## Density of states near the Fermi level and surface energy for a set of films with (100) faces that contain phosphorus

This table holds 10 films with (100) faces that contain phosphorus. Each row gives the density of states near the Fermi level and surface energy, calculated with PBEsol in Quantum ESPRESSO 7.5.

| crystal | crystal structure | film | DOS within 0.2 eV of the Fermi level (states/eV per atom) | surface energy (J/m²) |
|---|---|---|---|---|
| MnP(100) | Pnma | 5.1 Å | 0.71 | 2.830 |
| TaNbAsP(100) | Imm2 | 10.1 Å | 0.50 | 2.676 |
| WP(100) | Pnma | 8.5 Å | 0.54 | 2.516 |
| ZrCuSiP(100) | P4/nmm | 7.1 Å | 0.49 | 2.010 |
| WP2(100) | C2/m | 11.1 Å | 0.43 | 1.798 |
| MoP2(100) | C2/m | 3.7 Å | 0.57 | 1.682 |
| Ru2AsP(100) | Pmn2_1 | 8.0 Å | 0.65 | 1.588 |
| NbPSe(100) | Immm | 3.4 Å | 0.84 | 1.044 |
| BaNiAgP2(100) | I-4m2 | 4.1 Å | 0.70 | 0.676 |
| Sb2PClO(100) | P4/nmm | 5.8 Å | 0.19 | 0.439 |

The density of states near the Fermi level of NbPSe(100) is 0.84 states/eV per atom. This is the highest value here. The lowest value belongs to Sb2PClO(100), at 0.19 states/eV per atom. In this table the surface energy and the density of states near the Fermi level show no clear relation.